Crystals of space group R3m that contain oxygen: volumes per atom

For 9 crystals of space group R3m that contain oxygen, the table gives the volumes per atom as calculated with PBE+U in VASP 6.6.1. The mean atomic mass column is derived from the formula, not computed.

| crystal | volume per atom (Å³) | mean atomic mass (u) |
|---|---|---|
| Cr3PO7 | 12.07 | 27.2 |
| LiMn5O7F | 11.53 | 29.5 |
| NaV3Fe2O8 | 11.55 | 29.7 |
| LiFe2Ni3O8 | 10.33 | 30.2 |
| Cr3AsO7 | 12.66 | 31.2 |
| Fe3AsO7 | 12.59 | 32.2 |
| Cr3SbO7 | 13.37 | 35.4 |
| V6SnPb2O18 | 13.17 | 41.7 |
| V3Pb4SeO13 | 12.95 | 60.4 |

Crystals with a larger volume per atom mostly have a higher mean atomic mass as well. Not all crystals follow this. Cr3PO7 has a larger volume per atom than LiFe2Ni3O8 (12.07 Å³ against 10.33 Å³) but a lower mean atomic mass (27.2 u against 30.2 u).

With one element replaced by the next in its group, the volume per atom goes up each time: Cr3PO7 12.07 Å³, Cr3AsO7 12.66 Å³, Cr3SbO7 13.37 Å³. Averaged over the 3 crystals that contain iron, the volume per atom is 11.49 Å³. For the others it is 12.62 Å³. Cr3SbO7 tops the table in volume per atom with 13.37 Å³, while LiFe2Ni3O8 is at the bottom with 10.33 Å³.